**Maximum zone-centre phonon frequency without LO shift, minimum optical phonon frequency, volume per atom and density of crystals of space group P-3m1**

The table lists the maximum zone-centre phonon frequency without LO shift, minimum optical phonon frequency, volume per atom and density of 16 crystals of space group P-3m1. All values were calculated with PET-OMat-S in UPET.

```
crystal    max. phonon at Γ, no LO shift (cm⁻¹)  min. optical phonon at Γ (cm⁻¹)  volume per atom (Å³)  density (g/cm³)
Cd3Te2Se                                  125.0                              -34                27.095            6.858
Sn2PbS3                                   222.5                              -30                25.660            5.833
Mn3CdTe4                                  146.6                               40                24.827            6.585
CuAg3Sn4                                  176.8                               42                23.009            7.776
AuRhSn2                                   191.4                               75                21.358           10.443
MnCrSe2                                   212.9                              126                18.866            5.829
Al3Pd2                                    324.9                              137                16.266            5.998
W2Mo                                      224.7                              159                16.044           15.995
Nb4Cr2C3                                  638.0                               52                12.909            7.313
ZrHf5N6                                   513.4                               67                11.736           12.590
Sc2O3                                     535.5                              176                11.272            4.063
ZrMoN2                                    531.2                              145                11.193            7.981
MnFe2Ni9                                  292.0                              123                11.105            8.659
LuScAl2O6                                 785.0                              103                11.017            5.575
CrWN2                                     608.1                             -128                 9.353           11.711
TiCrN2                                    570.4                               97                 9.205            5.767
```

Crystals with a larger volume per atom mostly have a lower maximum zone-centre phonon frequency without LO shift. The tendency has exceptions. Compare Nb4Cr2C3 with MnFe2Ni9. The volume per atom of Nb4Cr2C3 is larger, at 12.909 Å³ versus 11.105 Å³. Its maximum zone-centre phonon frequency without LO shift, at 638.0 cm⁻¹ versus 292.0 cm⁻¹, is higher all the same. One more exception comes from Sn2PbS3 and CuAg3Sn4. Although the volume per atom of Sn2PbS3 is larger at 25.660 Å³, compared with 23.009 Å³ for CuAg3Sn4, the maximum zone-centre phonon frequency without LO shift of Sn2PbS3 is higher at 222.5 cm⁻¹, compared with 176.8 cm⁻¹ for CuAg3Sn4. Imaginary phonon frequencies are given here as negative numbers. A frequency of this kind means that the structure is unstable in this form.